Calculated substitution energy and maximum atomic spin moment for 8 point defects in crystals that contain oxygen (PBEsol, the unnamed code).

```
crystal    crystal structure                      defect  substitution energy (eV)  max. spin moment of an atom (μB)
MnInO3              P6_3/mmc  Cd-doped, cell of 30 atoms                      1.30                               3.0
RuO2                P4_2/mnm  Mn-doped, cell of 24 atoms                     −1.75                               2.2
ZnO              zinc blende  Ni-doped, cell of 54 atoms                      2.48                               1.5
LaSc2RuO6                 R3   N-doped, cell of 40 atoms                      3.25                               0.8
GeO2                  P3_121  Li-doped, cell of 27 atoms                      6.73                               0.7
MgO2                    Pa-3  Bi-doped, cell of 48 atoms                      4.82                               0.4
ZrSiO4              I4_1/amd  As-doped, cell of 48 atoms                      9.07                               0.3
TaInO4                  P2/c  Ge-doped, cell of 24 atoms                      6.69                               0.3
```

The maximum atomic spin moment broadly runs against the substitution energy: a higher substitution energy usually comes with a smaller maximum atomic spin moment. The trend fails for Cd-doped MnInO3 and Mn-doped RuO2. Although the substitution energy of Cd-doped MnInO3 is higher (1.30 eV, against −1.75 eV), its maximum atomic spin moment is larger, at 3.0 μB against 2.2 μB. The highest substitution energy in the table is that of As-doped ZrSiO4 (9.07 eV), the lowest that of Mn-doped RuO2 (−1.75 eV).